# Crystals of space group P4/mmm that contain tungsten compared by density, maximum zone-centre phonon frequency without LO shift, mean nearest-neighbour distance and minimum optical phonon frequency

With PET-OMAD-S in UPET 0.3.1, we calculate the density, maximum zone-centre phonon frequency without LO shift, mean nearest-neighbour distance and minimum optical phonon frequency of 11 crystals of space group P4/mmm that contain tungsten and list them below.

| crystal | density (g/cm³) | max. phonon at Γ, no LO shift (cm⁻¹) | mean nearest-neighbour distance (Å) | min. optical phonon at Γ (cm⁻¹) |
|---|---|---|---|---|
| TaW2Mo | 16.71 | 227.90 | 2.75 | 141.9 |
| TaNbW2 | 16.11 | 238.64 | 2.78 | 125.2 |
| TiTaW2 | 15.42 | 269.40 | 2.75 | 102.3 |
| TiTaW2Mo4 | 13.05 | 277.69 | 2.72 | 115.8 |
| TaAl2W | 11.06 | 321.17 | 2.75 | 78.7 |
| WMoSi4 | 8.14 | 421.46 | 2.59 | 150.2 |
| BaHf2W2S6 | 8.11 | 394.87 | 2.51 | -75.6 |
| SrHf2W2S6 | 7.88 | 396.85 | 2.50 | -78.0 |
| CaHf2W2S6 | 7.65 | 395.15 | 2.50 | -100.8 |
| W2MoO9 | 6.12 | 938.15 | 1.90 | -285.8 |
| SrCaW2S6 | 5.53 | 482.61 | 2.53 | -109.5 |

- Crystals with a higher maximum zone-centre phonon frequency without LO shift mostly have a lower density.
- The tendency fails for WMoSi4 against CaHf2W2S6: the maximum zone-centre phonon frequency without LO shift of WMoSi4 is higher (421.46 cm⁻¹ versus 395.15 cm⁻¹), and still its density is higher (8.14 g/cm³ versus 7.65 g/cm³).
- Each step down the group raises the density: CaHf2W2S6 7.65 g/cm³, SrHf2W2S6 7.88 g/cm³, BaHf2W2S6 8.11 g/cm³.

In this table, a negative frequency marks an imaginary mode. An imaginary mode tells us that the structure is not stable in this form.